# Calculated elastic constant C11, bulk modulus and mean nearest-neighbour distance for crystals that contain copper

For 9 crystals that contain copper, the table gives the elastic constant C11, bulk modulus and mean nearest-neighbour distance. These values come from calculations with SevenNet-0, carried out in SevenNet 0.13.0.

```
crystal    structure  C11 (GPa)  bulk modulus (GPa)  mean nearest-neighbour distance (Å)
Ni2Cu2N       P4/mmm        329              214.99                                 2.02
CuO         wurtzite        146              124.61                                 1.94
MgCu3O4         P3m1        156              115.58                                 1.96
Zn4CuRu       P6/mmm        149              114.66                                 2.52
GaCuO2           R3m        151              105.55                                 1.91
Nd2CuS4       I4/mmm        172               94.79                                 2.53
CuPdSn2        P-3m1        100               89.66                                 2.69
In2CuPSe2      I-4m2         87               53.05                                 2.51
AlCuTe2         P3m1         72               48.48                                 2.58
```

If we compare the bulk modulus with the elastic constant C11, we find that the two rise together for the most part. CuO does not fit this tendency: its bulk modulus is higher than that of Nd2CuS4 (124.61 GPa against 94.79 GPa), yet its elastic constant C11 is lower (146 GPa against 172 GPa). No crystal in the table exceeds Ni2Cu2N in bulk modulus, which reaches 214.99 GPa there, and none falls below AlCuTe2, at 48.48 GPa.